## Table of calculated density and volume per atom for crystals of space group Pm-3m

We calculated the density and volume per atom of 12 crystals of space group Pm-3m using LDA as implemented in Quantum ESPRESSO 7.5, and the results are collected in the following table. The mean atomic mass is not a calculated result but follows directly from the chemical formula.

| crystal | density (g/cm³) | mean atomic mass (u) | volume per atom (Å³) |
|---|---|---|---|
| La4Te3S | 6.7 | 121 | 30.18 |
| Zr4C3N | 7.0 | 52 | 12.27 |
| YP6 | 2.7 | 39 | 24.29 |
| Ga4C | 6.3 | 58 | 15.22 |
| Zr3TiN4 | 7.1 | 47 | 11.07 |
| YPd3B | 9.2 | 84 | 15.07 |
| LaSc3As4 | 5.5 | 72 | 21.70 |
| SrPb3S4 | 6.9 | 105 | 25.07 |
| KB6 | 2.4 | 15 | 10.31 |
| Sr3MgO4 | 4.9 | 44 | 14.93 |
| Al4As3P | 4.4 | 45 | 17.25 |
| Sn3PbTe4 | 7.3 | 134 | 30.66 |

Across the table, the density generally follows the mean atomic mass: where the mean atomic mass is higher, the density is usually higher too. This trend does not hold for every pair, however. Of La4Te3S and Zr3TiN4, La4Te3S has the higher mean atomic mass (121 u against 47 u), yet its density (6.7 g/cm³) is lower than that of Zr3TiN4 (7.1 g/cm³). The lower density of La4Te3S compared with Zr3TiN4, despite its heavier atoms, follows from its larger volume per atom, which is 30.18 Å³ for La4Te3S and 11.07 Å³ for Zr3TiN4. The density ranges from 2.4 g/cm³ for KB6 to 9.2 g/cm³ for YPd3B.